### Results: band gaps of crystals that contain gallium

This page collects the band gaps of 12 crystals that contain gallium, as calculated with PBE+D3 in GPAW. Before these calculations, all structures had been relaxed using PBE. The column for mean atomic mass is derived from the formula alone and is not a calculated result. Whether all of these crystals can be made is not something these calculations show. Some of them have only ever been modelled.

| crystal | structure | band gap (eV) | mean atomic mass (u) |
|---|---|---|---|
| Ga3AlN4 | Pm | 2.31 | 36.52 |
| GaAl3As4 | Pm | 1.05 | 56.29 |
| Al2Ga2InAs2P3 | Cm | 1.27 | 55.10 |
| Ga2SbP | P3m1 | 0.00 | 73.05 |
| GaIn2Sb2As | Imm2 | 0.00 | 102.97 |
| AlGaIn2Sb4 | Pmm2 | 0.00 | 101.67 |
| GaCuSeS | Cc | 0.36 | 61.08 |
| GaAlSb2 | F-43m | 0.19 | 85.06 |
| AlGaO3 | C2/m | 2.99 | 28.94 |
| Ga4Sb3As | Amm2 | 0.00 | 89.89 |
| AlGaIn2N4 | P3m1 | 0.55 | 47.80 |
| Ga2Te3 | Cc | 0.68 | 104.45 |

Taking only the 5 crystals that contain antimony, the mean band gap is 0.04 eV. For the others it is 1.32 eV. On the whole, crystals with a higher mean atomic mass have a smaller band gap, though the trend is not strict. This does not hold for Ga2Te3 and Ga2SbP. The mean atomic mass of Ga2Te3 is higher (104.45 u against 73.05 u), but its band gap of 0.68 eV is larger than the 0.00 eV of Ga2SbP.